### Fermi velocity, density and volume per atom of crystals of space group P4/mmm

With r2SCAN in GPAW 26.7.0, the Fermi velocity, density and volume per atom were calculated for 13 crystals of space group P4/mmm. The table collects the results. The mean atomic mass is not a result of the calculations. It follows directly from the chemical formula.

```
crystal  mean Fermi velocity (×10⁵ m/s)  density (g/cm³)  mean atomic mass (u)  volume per atom (Å³)
CoRu2W                             4.09             13.9                111.23                13.273
AlW                                8.05             11.4                105.41                15.324
Hf2ZnSi                            5.46             10.6                112.61                17.656
NbRh                               6.25             10.3                 97.91                15.735
ZnPd                              11.14             10.2                 85.90                14.014
CdCu                              14.38              9.3                 87.98                15.686
HgSnSe2                            8.56              7.9                119.31                25.224
ZrNbCN                             8.16              7.4                 52.54                11.737
Al2CoRu                            4.57              7.1                 53.49                12.427
AgSbSe2                            4.02              6.8                 96.89                23.526
Nb2SiN                             5.81              6.8                 56.98                13.901
GaSb                               9.99              6.3                 95.74                25.224
AlCu                               9.14              5.7                 45.26                13.106
```

Crystals with a larger volume per atom mostly have a higher mean atomic mass as well, though the rule does not hold for every pair. Not every pair follows this. CdCu has a larger volume per atom than CoRu2W, 15.686 Å³ against 13.273 Å³, yet its mean atomic mass is lower: 87.98 u against 111.23 u.